### Table of surface energy and density of states near the Fermi level: films with (100) faces that contain silicon

Here we compare 10 films with (100) faces that contain silicon by their surface energy and density of states near the Fermi level. The values are not measured but calculated, with r2SCAN in GPAW.

| crystal | crystal structure | film | surface energy (J/m²) | DOS within 0.2 eV of the Fermi level (states/eV per atom) |
|---|---|---|---|---|
| WSiGe(100) | I4mm | 6.5 Å | 2.5 | 0.70 |
| HfCoNiSi2(100) | P4/nmm | 7.4 Å | 2.6 | 0.69 |
| VWSi4(100) | Cmmm | 11.2 Å | 2.3 | 0.59 |
| TiTa2Si2(100) | P4/mbm | 13.2 Å | 3.0 | 0.56 |
| TiPtSi2(100) | Pmn2_1 | 8.0 Å | 1.1 | 0.43 |
| Co3Ni2Si10(100) | C2/m | 10.9 Å | 2.1 | 0.35 |
| ZrCuSiP(100) | P4/nmm | 3.6 Å | 1.6 | 0.35 |
| NiSi(100) | Pmmn | 4.4 Å | 1.6 | 0.31 |
| NiPdSi2(100) | P2_1 | 13.5 Å | 0.8 | 0.31 |
| Si3GeC2(100) | I-4m2 | 8.1 Å | 1.3 | 0.18 |

By and large, surface energy and density of states near the Fermi level rise together in this table, with a higher surface energy usually meaning a higher density of states near the Fermi level. The tendency has exceptions. One is NiSi(100), which has a higher surface energy than TiPtSi2(100) (1.6 J/m² against 1.1 J/m²) but a density of states near the Fermi level of 0.31 states/eV per atom, lower than the 0.43 states/eV per atom of TiPtSi2(100). The highest surface energy in the table belongs to TiTa2Si2(100), at 3.0 J/m², and the lowest to NiPdSi2(100), at 0.8 J/m².